Films with (110) faces, electron affinity, ionisation energy and band gap

The table holds the electron affinity, ionisation energy and band gap of 17 films with (110) faces. All values are my own calculations with r2SCAN, run in VASP 6.6.1.

| crystal | crystal structure | film | electron affinity (eV) | ionisation energy (eV) | band gap (eV) |
|---|---|---|---|---|---|
| PbS(110) | rock salt | 10.4 Å | 4.2 | 4.44 | 0.25 |
| MgZnSe2(110) | I-42d | 8.2 Å | 3.4 | 6.28 | 2.93 |
| H4BrN(110) | P-43m | 14.0 Å | 1.4 | 5.83 | 4.40 |
| SrSe(110) | rock salt | 11.0 Å | 2.1 | 4.18 | 2.13 |
| Sc4InN5(110) | I4/mmm | 9.1 Å | 2.7 | 3.94 | 1.25 |
| AlP(110) | zinc blende | 13.5 Å | 4.5 | 5.96 | 1.42 |
| Si(110) | Ia-3 | 9.3 Å, H-capped | 3.9 | 4.67 | 0.77 |
| AlAs(110) | zinc blende | 8.1 Å | 4.1 | 5.66 | 1.52 |
| LiF(110) | rock salt | 12.9 Å | 0.6 | 7.54 | 6.98 |
| GaSb(110) | zinc blende | 11.0 Å | 4.0 | 4.70 | 0.68 |
| BN(110) | zinc blende | 7.7 Å | 3.8 | 6.81 | 3.05 |
| BiAsSe(110) | Pnma | 3.5 Å | 4.6 | 5.19 | 0.55 |
| AlN(110) | rock salt | 21.5 Å | 3.1 | 4.73 | 1.66 |
| Rb2SiF6(110) | Fm-3m | 5.9 Å | 0.8 | 8.45 | 7.66 |
| TlPbI3(110) | Cmcm | 4.4 Å | 4.4 | 6.31 | 1.91 |
| ZnO(110) | P4_2/mnm | 13.7 Å | 4.6 | 6.06 | 1.42 |
| LiCl(110) | rock salt | 5.4 Å | 1.3 | 6.66 | 5.37 |

As a rule, a larger band gap goes with a smaller electron affinity in this table. Compare TlPbI3(110) with Sc4InN5(110): the first has the larger band gap (1.91 eV against 1.25 eV) and still the larger electron affinity (4.4 eV against 2.7 eV).